For 15 point defects in crystals that contain tellurium, the table reports the defect formation energy and gap between filled and empty levels. These are calculated values: VASP was used with PBEsol throughout.

\begin{tabular}{lrrrr}
\hline
crystal & crystal structure & defect & defect formation energy (eV) & gap between filled and empty levels (eV) \\
\hline
Ge2BiSb3Te8 & P1 & Bi-on-Sb antisite (next to 3 Sb and 3 Te), cell of 28 atoms & -0.071 & 0.000 \\
PbTe & rock salt & Cu interstitial, cell of 33 atoms & 0.795 & 0.000 \\
Sn3Te2Se & P-3m1 & Te interstitial, cell of 25 atoms & 2.723 & 0.000 \\
Mg3TeC & Pm-3m & C vacancy, cell of 34 atoms & 1.428 & 0.000 \\
Sb4AsTe4Br & – & Sb vacancy (site 4 of 4), sheet, cell of 19 atoms & 1.252 & 0.000 \\
InTlTe5 & I-4 & H interstitial, cell of 29 atoms & 0.664 & 0.000 \\
Ge3PbTe4 & Cm & Pb-on-Te antisite (site 2 of 3), cell of 24 atoms & 1.595 & 0.000 \\
MnZnAl4Te8 & C2 & Al vacancy (site 2 of 2), cell of 27 atoms & 2.479 & 0.000 \\
Sb4Te3Se3 & C2/m & Te-on-Sb antisite (next to 4 Se and 2 Te), cell of 30 atoms & 0.922 & 0.000 \\
In2HgTe4 & I-4 & H interstitial, cell of 36 atoms & 1.260 & 0.000 \\
Zn4CdTe4Se & R3m & Zn vacancy (site 1 of 4), cell of 29 atoms & 2.226 & 0.000 \\
Ge2BiSbTe5 & Cm & Sb-on-Bi antisite, cell of 36 atoms & 0.154 & 0.034 \\
Ge4Te2SeS & Pm & Se-on-Te antisite (site 1 of 2), −1.5\% biaxial strain in the (010) plane, cell of 32 atoms & -0.448 & 0.163 \\
Ge2TeS & Cm & Te-on-S antisite (site 1 of 2), cell of 32 atoms & 0.555 & 0.305 \\
Al5Ga3Te4Se4 & – & Al-on-Ga antisite (next to 1 Al and 3 Se), sheet, cell of 32 atoms & -0.148 & 1.286 \\
\hline
\end{tabular}

The highest defect formation energy in the table belongs to the Te interstitial in Sn3Te2Se, at 2.723 eV. The lowest belongs to the Se-on-Te antisite in Ge4Te2SeS, at −0.448 eV. Looking at the gap between filled and empty levels and the defect formation energy side by side, one tends to fall as the other rises.

Not every pair follows the trend. The Te-on-S antisite in Ge2TeS, whose gap between filled and empty levels is larger than that of the Bi-on-Sb antisite in Ge2BiSb3Te8 (0.305 eV versus 0.000 eV), has a defect formation energy of 0.555 eV, which is higher than the −0.071 eV found for the Bi-on-Sb antisite in Ge2BiSb3Te8. For the 5 crystals in the table that contain germanium, the defect formation energy averages 0.357 eV, while the remaining crystals average 1.360 eV.

Defect energies are given for neutral defects, with atoms exchanged with the pure elements.